## Computed Fermi velocity and density of states near the Fermi level, crystals of the Cu3Au type

Here we list 7 crystals of the Cu3Au type together with their Fermi velocity and density of states near the Fermi level. The values are results of PBEsol calculations that we run in Quantum ESPRESSO. A relaxation with PBE provides the crystal structures for these calculations. The mean atomic mass is not a calculated result. It follows from the formula.

<table>
<tr><th>crystal</th><th>mean Fermi velocity (×10⁵ m/s)</th><th>DOS within 0.2 eV of the Fermi level (states/eV per atom)</th><th>mean atomic mass (u)</th></tr>
<tr><td>Zr3Al</td><td>3.233</td><td>0.753</td><td>75</td></tr>
<tr><td>La3Sn</td><td>3.365</td><td>1.316</td><td>134</td></tr>
<tr><td>FePd3</td><td>3.125</td><td>0.818</td><td>94</td></tr>
<tr><td>Sr3Ca</td><td>2.814</td><td>1.249</td><td>76</td></tr>
<tr><td>Ag3Sn</td><td>11.338</td><td>0.312</td><td>111</td></tr>
<tr><td>Pt3Sn</td><td>2.981</td><td>0.301</td><td>176</td></tr>
<tr><td>Mg3Sn</td><td>9.573</td><td>0.407</td><td>48</td></tr>
</table>

Across the table, Fermi velocity and density of states near the Fermi level vary without a clear pattern between them. A mean Fermi velocity of 6.814 ×10⁵ m/s holds for the 4 crystals that contain tin, against 3.057 ×10⁵ m/s for the remaining ones. Of all crystals in the table, Ag3Sn has the highest Fermi velocity (11.338 ×10⁵ m/s) and Sr3Ca the lowest (2.814 ×10⁵ m/s).